The longitudinal speed of sound, bulk modulus, Debye temperature and density of states near the Fermi level of 10 crystals that contain phosphorus were calculated with PBEsol in the unnamed code, and the results are collected in the following table.

| crystal | longitudinal speed of sound (km/s) | bulk modulus (GPa) | elastic Debye temperature (K) | DOS within 0.2 eV of the Fermi level (states/eV per atom) |
|---|---|---|---|---|
| Ca3GeP (Pm-3m) | 5.278 | 38.0 | 324.9 | 0.907 |
| BaSrPCl (P4/mmm) | 4.220 | 40.1 | 256.3 | 0.131 |
| GaIn3Sb2P2 (R3m) | 4.146 | 54.8 | 246.0 | 0.038 |
| In2AsP (P-4m2) | 4.342 | 60.3 | 259.7 | 0.405 |
| GaP (WC type) | 5.064 | 85.2 | 323.3 | 0.401 |
| Sr2Ti2P2OF2 (I4/mmm) | 5.962 | 87.6 | 438.6 | 0.420 |
| AlB3As2P2 (R3m) | 7.096 | 120.8 | 526.0 | 0.198 |
| Ta2AsP (P-6m2) | 5.550 | 201.1 | 422.7 | 0.158 |
| GaNi7P2 (I4/mmm) | 6.331 | 209.2 | 478.4 | 0.533 |
| Ta2BP (R-3m) | 5.736 | 221.6 | 455.1 | 0.373 |

The bulk modulus and the Debye temperature tend to rise together: where the bulk modulus is higher, the Debye temperature is usually higher too. One exception is GaIn3Sb2P2 compared with Ca3GeP. Its bulk modulus of 54.8 GPa exceeds the 38.0 GPa of Ca3GeP, while its Debye temperature of 246.0 K is lower than the 324.9 K of Ca3GeP. The bulk modulus ranges from 38.0 GPa for Ca3GeP up to 221.6 GPa for Ta2BP.